We calculated the density and mean nearest-neighbour distance of 11 crystals that contain ruthenium. The method was r2SCAN+D3(BJ). The calculations ran in VASP 6.6.1.

| crystal | density (g/cm³) | mean nearest-neighbour distance (Å) |
|---|---|---|
| RuBr3 (P6_3/mcm) | 5.397 | 2.4971 |
| RuSe2 (P6_3/mmc) | 7.075 | 2.4871 |
| RuSe2 (CdI2 type) | 7.444 | 2.4784 |
| RuSe2 (Pa-3) | 8.195 | 2.4690 |
| RuSe4 (C2/m) | 6.548 | 2.4235 |
| RuS2 (P6_3/mmc) | 5.166 | 2.3652 |
| RuS2 (CdI2 type) | 5.506 | 2.3574 |
| RuS2 (Pa-3) | 6.229 | 2.2309 |
| RuS4 (C2/c) | 3.474 | 2.0684 |
| RuO4 (P-43n) | 3.779 | 1.6884 |
| RuO4 (C2/c) | 3.768 | 1.6884 |

Crystals with a higher density mostly have a larger mean nearest-neighbour distance as well. An exception is RuSe2 (Pa-3). Its density of 8.195 g/cm³ is higher than the 5.397 g/cm³ of RuBr3. Its mean nearest-neighbour distance of 2.4690 Å is smaller than the 2.4971 Å of RuBr3. Take the 4 crystals that contain selenium. Their densities average 7.316 g/cm³. The remaining crystals average 4.760 g/cm³. RuSe2 (Pa-3) has the highest density, with 8.195 g/cm³. RuS4 has the lowest, with 3.474 g/cm³.